The data set covers 10 crystals that contain lead. Their minimum direct gap, effective electron mass, density and volume per atom are computed values, from r2SCAN calculations run in VASP.

```
crystal     structure  minimum direct gap (eV)  electron mass (mₑ)  density (g/cm³)  volume per atom (Å³)
InPbI3           Cmcm                      2.3                 0.4             5.58                 41.85
Zn5PbSe6         P3m1                      1.3                 0.8             5.61                 24.87
CsPbF3            R3c                      4.0                 0.9             5.99                 22.03
HgPb3Te4          R3m                      0.8                 0.1             6.34                 43.63
LiAlPb2O6       P-31m                      0.4                 0.1             7.97                 11.34
LaTaPb2O6      P4/mmm                      0.3                 0.3             8.51                 16.20
Pb2OF2           Cmmm                      2.1                 0.2             8.74                 17.80
Hf3SnPb2O9      P-3m1                      2.6                 0.3             9.63                 13.94
TaInPb2O6        I4/m                      2.9                 0.3             9.77                 13.71
ZnWPb2O6        Fm-3m                      3.2                 1.4             9.82                 12.85
```

There is a broad tendency for a larger effective electron mass to go with a larger minimum direct gap. One counter-example is Zn5PbSe6, whose effective electron mass of 0.8 mₑ is larger than the 0.3 mₑ of Hf3SnPb2O9. Even so, its minimum direct gap is smaller, at 1.3 eV compared with 2.6 eV.